## Lattice parameter c, volume per atom, maximum atomic spin moment and formation energy of crystals of space group Pbcm that contain oxygen

Calculated with PBE+U in VASP, the lattice parameter c, volume per atom, maximum atomic spin moment and formation energy of 12 crystals of space group Pbcm that contain oxygen are listed here.

| crystal | c (Å) | volume per atom (Å³) | max. spin moment of an atom (μB) | formation energy (eV/atom) |
|---|---|---|---|---|
| NaYMnO4 | 5.235 | 12.22 | 2.98 | -2.61 |
| NaLuVO4 | 5.353 | 12.25 | 1.00 | -2.98 |
| NaYCrO4 | 5.281 | 12.35 | 2.09 | -2.71 |
| YMnAgO4 | 5.230 | 12.57 | 3.21 | -2.19 |
| NaGdVO4 | 5.378 | 12.80 | 6.84 | -2.92 |
| KYMnO4 | 5.365 | 13.29 | 3.07 | -2.62 |
| KYCrO4 | 5.412 | 13.43 | 2.07 | -2.72 |
| KYVO4 | 5.481 | 13.70 | 1.00 | -2.97 |
| RbLaCrO4 | 5.563 | 14.85 | 2.08 | -2.67 |
| KVO3 | 5.782 | 16.97 | 0.00 | -2.42 |
| RbVO3 | 5.818 | 18.64 | 0.00 | -2.42 |
| CsVO3 | 5.879 | 20.93 | 0.00 | -2.43 |

CsVO3 has the largest lattice parameter c in the table, 5.879 Å. The smallest belongs to YMnAgO4, with 5.230 Å. A larger lattice parameter c tends to go with a larger volume per atom, though not without exceptions. The tendency fails for NaLuVO4 and YMnAgO4: lattice parameter c 5.353 Å against 5.230 Å, volume per atom 12.25 Å³ against 12.57 Å³. The crystal with the larger lattice parameter c, NaLuVO4, has the smaller volume per atom. For KVO3 5.782 Å, RbVO3 5.818 Å, CsVO3 5.879 Å, which differ only in one element from the same group, the lattice parameter c rises steadily.